The table below lists the formation energy and lattice parameter c of 6 crystals of space group Aem2, all calculated with r2SCAN in the unnamed plane-wave code.

```
crystal,formation energy (eV/atom),c (Å)
Al3In3Sb2AsP3,-0.406,11.6582
CdCu2SiSe4,-0.369,11.3618
Hf3TaSiC,-0.458,8.7382
CdCu2SiS4,-0.523,10.8214
CdCu2SnTe4,-0.216,12.3836
CdCu2SiTe4,-0.151,12.0993
```

Among these crystals, CdCu2SiS4 has the lowest formation energy, -0.523 eV/atom, while CdCu2SiTe4 has the highest formation energy, -0.151 eV/atom. Crystals with a higher formation energy tend to have a larger lattice parameter c as well, though this is not a strict rule. An example that breaks the trend is CdCu2SiSe4, which has a higher formation energy than Al3In3Sb2AsP3 (-0.369 eV/atom and -0.406 eV/atom) but a lattice parameter c that is smaller (11.3618 Å and 11.6582 Å).